Here we give the mean nearest-neighbour distance and density for 14 crystals of space group Pm. These are calculated values, obtained with SevenNet-l3i5 in SevenNet. The mean atomic mass column needs no calculation, since it is fixed by the formula of each crystal.

```
crystal	mean atomic mass (u)	mean nearest-neighbour distance (Å)	density (g/cm³)
Al4TeSeS2	47.3	2.374	2.95
Si3C3N8	16.6	1.547	3.27
SiGe	50.4	2.396	3.82
ZnAl6SnN8	28.6	1.913	4.16
Al2In2SbAsP2	67.8	2.490	4.24
Ga2In2AsP3	67.1	2.460	4.59
AlGaIn2As4	78.3	2.537	4.88
Al2Ga3InN6	38.5	1.941	5.31
Cu5AgI6	98.9	2.644	5.64
ZrHf2TiO8	52.0	2.034	7.48
Ni2PdPtSi4	66.4	2.346	8.08
Fe3NiAs4	65.7	2.316	8.10
Zr2TaVC2N2	58.3	2.209	8.27
TiNb3Ru5W	101.6	2.626	10.70
```

The mean nearest-neighbour distance ranges from 1.547 Å for Si3C3N8 to 2.644 Å for Cu5AgI6. Where the mean atomic mass is higher, the mean nearest-neighbour distance is usually larger too. The rule does not hold for every pair. Although Fe3NiAs4 has the higher mean atomic mass (65.7 u, compared with 50.4 u for SiGe), its mean nearest-neighbour distance of 2.316 Å is smaller than the 2.396 Å of SiGe. The tendency fails for Zr2TaVC2N2 and Al4TeSeS2 as well. Although Zr2TaVC2N2 is the one with the higher mean atomic mass, at 58.3 u versus 47.3 u, its mean nearest-neighbour distance of 2.209 Å is smaller than the 2.374 Å of Al4TeSeS2.

Whether all of these crystals can be made is not something calculations of this kind can answer. Some of them exist only on paper.